# The mean nearest-neighbour distance and maximum zone-centre phonon frequency without LO shift of crystals of three elements

Using SevenNet-l3i5 in SevenNet, we calculated the mean nearest-neighbour distance and maximum zone-centre phonon frequency without LO shift of 13 crystals of three elements, and the results are collected in the table below. Mean atomic masses come straight from the formulae rather than from the calculations.

| crystal | mean atomic mass (u) | mean nearest-neighbour distance (Å) | max. phonon at Γ, no LO shift (cm⁻¹) |
|---|---|---|---|
| Y3H5C (P-62m) | 31.5 | 2.247 | 1401 |
| AlInO3 (Cm) | 38.0 | 1.906 | 755 |
| Cr2MoO9 (Cmmm) | 28.7 | 1.843 | 731 |
| LuNbO4 (P-4m2) | 55.3 | 2.091 | 650 |
| Hf4Ni3P8 (P-4m2) | 75.9 | 2.439 | 362 |
| Al2NiRu (P2_1) | 53.4 | 2.480 | 357 |
| Ti3NbSi4 (Pmmm) | 43.6 | 2.615 | 348 |
| Fe2AsBr (P-6m2) | 66.6 | 2.488 | 324 |
| CoNi2Pt3 (C2/m) | 126.9 | 2.606 | 262 |
| Zn3SnS4 (Cmmm) | 55.4 | 2.581 | 257 |
| NbMo3N4 (Pm-3m) | 54.6 | 2.187 | 245 |
| NaBiS2 (R-3m) | 74.0 | 2.876 | 234 |
| KNa2Cl3 (Immm) | 31.9 | 2.862 | 190 |

No crystal in the table has a maximum zone-centre phonon frequency without LO shift above that of Y3H5C, which comes to 1401 cm⁻¹, and none falls below that of KNa2Cl3, at 190 cm⁻¹. Where the mean nearest-neighbour distance is larger, the maximum zone-centre phonon frequency without LO shift is usually lower. One pair that breaks the pattern is Ti3NbSi4 and NbMo3N4. Although Ti3NbSi4 has a larger mean nearest-neighbour distance (2.615 Å, compared with 2.187 Å for NbMo3N4), its maximum zone-centre phonon frequency without LO shift is higher (348 cm⁻¹, compared with 245 cm⁻¹). Another pair that goes against the trend is Y3H5C and Cr2MoO9. Although Y3H5C has a larger mean nearest-neighbour distance (2.247 Å, against 1.843 Å for Cr2MoO9), its maximum zone-centre phonon frequency without LO shift is higher: 1401 cm⁻¹ as opposed to 731 cm⁻¹. A mean maximum zone-centre phonon frequency without LO shift of 712 cm⁻¹ for the 3 crystals that contain oxygen compares with 398 cm⁻¹ for all the others.